### Results for crystals of four elements: effective electron mass and band gap

Listed below are the effective electron mass and band gap of 9 crystals of four elements, as calculated with PBEsol in Quantum ESPRESSO. All calculations start from structures relaxed beforehand with LDA. The column with the mean atomic mass needs no calculation, since the formula alone determines it.

\begin{tabular}{lrrr}
\hline
crystal & electron mass (mₑ) & mean atomic mass (u) & band gap (eV) \\
\hline
Cs2Nb2I3Br3 (Amm2) & 1.47 & 107 & 0.7 \\
Sr2HfPbO6 (Amm2) & 0.26 & 66 & 1.1 \\
Zn2SiGeN4 (Pc) & 0.27 & 36 & 2.8 \\
KLi2BN2 (I4/mmm) & 0.50 & 15 & 3.5 \\
Mg4Si3GeN8 (P1) & 0.34 & 23 & 3.9 \\
RbKIBr (R3m) & 0.33 & 83 & 3.9 \\
Cs2KYF6 (Fm-3m) & 0.46 & 51 & 7.0 \\
Cs2NaYF6 (Fm-3m) & 0.44 & 49 & 7.5 \\
Cs2LiYF6 (Fm-3m) & 0.45 & 48 & 7.9 \\
\hline
\end{tabular}

The effective electron mass is largest for Cs2Nb2I3Br3 (1.47 mₑ) and smallest for Sr2HfPbO6 (0.26 mₑ). For these crystals, the effective electron mass and the band gap appear to be unrelated.

Stepping down the group in Cs2LiYF6 0.45 mₑ, Cs2NaYF6 0.44 mₑ, Cs2KYF6 0.46 mₑ, the effective electron mass goes up at some steps and down at others. Among the entries, 4 crystals contain caesium. Their effective electron mass averages 0.70 mₑ, and that of the other crystals 0.34 mₑ. The band gaps here come from PBEsol, which usually gives values below the measured ones.